In this section I turn to 10 crystals of space group P-42m that contain nitrogen. Their lattice parameter a, shear modulus and elastic constant C12, as listed below, come from calculations with PET-OMAD-S that I carried out in UPET.

```
crystal    a (Å)  shear modulus (GPa)  C12 (GPa)
Al6GaBN8    4.31                123.8      146.5
YAl2GaN4    4.61                 47.6      140.6
ScAl2GaN4   4.51                 75.3      140.1
Al2GaInN4   4.56                 87.2      131.1
Sc6AlInN8   4.80                 47.3      123.5
B4AsPN2     4.14                161.3      110.6
Y6AlInN8    5.11                 33.0      105.0
Ga4AsPN2    5.02                 66.8       87.0
In4AsPN2    5.48                 36.9       70.4
Al4SbAsN2   4.80                 31.1       60.3
```

No crystal in the table exceeds B4AsPN2 in shear modulus (161.3 GPa), and none falls below Al4SbAsN2 (31.1 GPa). A higher shear modulus goes, in most cases, with a smaller lattice parameter a. A counterexample: In4AsPN2 (shear modulus 36.9 GPa, lattice parameter a 5.48 Å) and Al4SbAsN2 (shear modulus 31.1 GPa, lattice parameter a 4.80 Å). The shear modulus of In4AsPN2 is higher, yet its lattice parameter a is larger.